### Films with (010) faces: work function and density of states near the Fermi level

Below, the table shows the work function and density of states near the Fermi level of 19 films with (010) faces, as we calculate them with PBE in GPAW.

```
crystal	crystal structure	film	work function (eV)	DOS within 0.2 eV of the Fermi level (states/eV per atom)
Cu2GeSe3(010)	Imm2	5.9 Å	4.9	0.26
TiIrO4(010)	Cmmm	13.0 Å	5.9	0.51
CaLaCu4Ge4(010)	C2/m	8.4 Å	4.0	0.44
CoAgAs4(010)	P2_1/c	6.0 Å	4.7	0.27
CoNiSiGe(010)	P2_1/m	4.9 Å	4.7	0.62
Zr3Pd2Si5(010)	–	10 Å, Pd at the surface	5.0	0.44
NiCu2Pt(010)	C2/m	6.7 Å	4.6	1.05
Nb3V2W(010)	–	14 Å, W at the surface	4.7	1.26
Ni2SiGe(010)	P2_1/m	6.9 Å	4.7	0.46
HfNbAl6(010)	C2/m	7.8 Å	4.2	0.59
FeCo(010)	P2_1/m	16.0 Å	4.8	0.90
NiCu4Ag(010)	Cm	7.4 Å	4.5	0.43
HfSi(010)	NiAs type	9.7 Å	4.5	0.32
Nb2CS(010)	Imm2	4.8 Å	4.4	0.70
ZrSi(010)	Pnma	3.8 Å	3.9	0.62
BaScSiGe(010)	–	8 Å, Ge at the surface	3.3	0.94
TaNbN2(010)	Pmc2_1	17.2 Å	3.9	0.37
TiNbSi4(010)	Amm2	7.1 Å	4.6	0.49
TiAl6Mo(010)	C2/m	7.6 Å	4.4	0.65
```

Of all the crystals here, TiIrO4(010) shows the largest work function, at 5.9 eV, while BaScSiGe(010) shows the smallest work function, at 3.3 eV. We find no clear connection between the work function and the density of states near the Fermi level of these crystals. The 3 crystals that contain titanium have a mean work function of 5.0 eV, while the others average 4.4 eV.